# Calculated band gaps of crystals that contain lithium

Calculations with HSEsol in VASP 6.6.1 gave the band gaps shown here. The set covers 12 crystals that contain lithium. Relaxation of the structures preceded these runs and used r2SCAN. The mean atomic mass is not a calculated result. It follows from the formula.

| crystal | structure | band gap (eV) | mean atomic mass (u) |
|---|---|---|---|
| Li2AgSb | Heusler | 0.000 | 61 |
| Li2BiSbS4 | Pmma | 0.000 | 59 |
| LiSbSe2 | Cmme | 0.000 | 72 |
| LiSbSe2 | P4/mmm | 0.000 | 72 |
| LiYCu2P2 | P-3m1 | 0.000 | 47 |
| LiSbSe2 | Pmmn | 0.354 | 72 |
| CsLi2Sb | Heusler | 1.242 | 67 |
| RbLi2Sb | Heusler | 1.740 | 55 |
| NaLiS2 | P6_3/mmc | 2.369 | 24 |
| LiV2O5 | Pnma | 2.508 | 24 |
| LiInO2 | P6_3/mmc | 3.237 | 38 |
| LiTaO3 | R3c | 5.300 | 47 |

- In most cases, where the mean atomic mass is higher, the band gap is smaller.
- Not all pairs follow the trend. CsLi2Sb has a higher mean atomic mass than LiYCu2P2 (67 u vs. 47 u). Its band gap is larger, though: 1.242 eV vs. 0.000 eV.
- Group 1: the 3 crystals that contain oxygen, mean band gap 3.682 eV. Group 2: all others, mean band gap 0.634 eV.